Surface energy and minimum direct gap computed for films with (110) faces

The table lists the surface energy and minimum direct gap of 15 films with (110) faces, as calculated with PBE in VASP.

| crystal | crystal structure | film | surface energy (J/m²) | minimum direct gap (eV) |
|---|---|---|---|---|
| TiC(110) | zinc blende | 6.7 Å | 1.874 | 0.54 |
| TiSnSe4(110) | Imma | 8.0 Å | 0.184 | 0.26 |
| CaO(110) | rock salt | 8.6 Å | 1.499 | 1.98 |
| TiO2(110) | rutile | 9.9 Å | 0.685 | 1.35 |
| RbKIBr(110) | P4/mmm | 3.5 Å | 0.100 | 3.91 |
| ZnGeAs2(110) | I-42d | 6.1 Å | 0.585 | 0.44 |
| BAs(110) | zinc blende | 10.2 Å | 1.460 | 1.58 |
| Cs2ScInF6(110) | Fm-3m | 10.0 Å | 0.172 | 3.07 |
| Ba2YNbO6(110) | Fm-3m | 12.0 Å | 1.157 | 2.51 |
| Ba2S3(110) | I4_1md | 4.3 Å | 0.292 | 1.83 |
| In2Se3(110) | Imm2 | 11.6 Å | 0.277 | 1.29 |
| InP(110) | zinc blende | 6.2 Å | 0.623 | 1.15 |
| Ba3ZnP2S(110) | P4/mmm | 9.9 Å | 0.316 | 0.48 |
| Li2O(110) | antifluorite | 11.5 Å | 0.926 | 3.43 |
| Ca4ZnO5(110) | I4/m | 21.1 Å | 1.059 | 2.35 |

No systematic connection between the minimum direct gap and the surface energy can be made out from the values listed. For the 3 crystals that contain titanium, the minimum direct gap averages 0.72 eV. The remaining crystals average 2.00 eV. The largest minimum direct gap in the table is found for RbKIBr(110) (3.91 eV), the smallest for TiSnSe4(110) (0.26 eV).